Here we collect 7 sheets that contain tellurium and their work function and density of states near the Fermi level. Every value was calculated with r2SCAN, using VASP. These calculations start from structures that had already been relaxed with r2SCAN+D3(BJ).

| crystal | form | work function (eV) | DOS within 0.2 eV of the Fermi level (states/eV per atom) |
|---|---|---|---|
| ZrHfTe2Se2 | single layer | 4.998 | 0.107 |
| WTe2 | single layer | 4.614 | 0.132 |
| HfTe2 | 3 layers | 4.825 | 0.160 |
| SnTeS | 2 layers | 5.016 | 0.254 |
| In2Te3 | single layer | 5.601 | 0.326 |
| TiTe2 | 3 layers | 4.973 | 0.396 |
| PtTe | 4 layers | 4.689 | 0.454 |

For these crystals, knowing the density of states near the Fermi level tells you little about the work function. The work function ranges from 4.614 eV for WTe2 up to 5.601 eV for In2Te3.